The values in the table are computed ones: the elastic constant C44 and lattice parameter a of 10 crystals with the cubic perovskite structure, from LDA runs in GPAW.

| crystal | C44 (GPa) | a (Å) |
|---|---|---|
| CsPbCl3 | 4 | 5.508 |
| SrGeO3 | 156 | 3.775 |
| RbCaCl3 | 9 | 5.219 |
| SrTiO3 | 118 | 3.861 |
| CaTiO3 | 100 | 3.810 |
| CaGeO3 | 140 | 3.712 |
| TaClF3 | 9 | 3.985 |
| BaTiO3 | 133 | 3.946 |
| BaGeO3 | 161 | 3.884 |
| BaPbO3 | 63 | 4.232 |

BaGeO3 has the highest elastic constant C44 in the table, at 161 GPa, and CsPbCl3 has the lowest elastic constant C44, at 4 GPa. Crystals with a higher elastic constant C44 tend to have a smaller lattice parameter a, though this is not a strict rule. The tendency does not hold for BaTiO3 and CaTiO3. The elastic constant C44 of BaTiO3 is higher, 133 GPa compared with 100 GPa, but its lattice parameter a, 3.946 Å, is larger than that of CaTiO3, 3.810 Å. Another exception appears when BaGeO3 is compared with CaGeO3. Although BaGeO3 has the higher elastic constant C44 of the two (161 GPa versus 140 GPa), its lattice parameter a of 3.884 Å is larger than the value of 3.712 Å found for CaGeO3. For the 3 crystals that contain chlorine, the elastic constant C44 averages 7 GPa, compared with 124 GPa for all the others. In CaTiO3 100 GPa, SrTiO3 118 GPa, BaTiO3 133 GPa a single element steps down its group while the rest stays the same. The elastic constant C44 rises steadily along this series.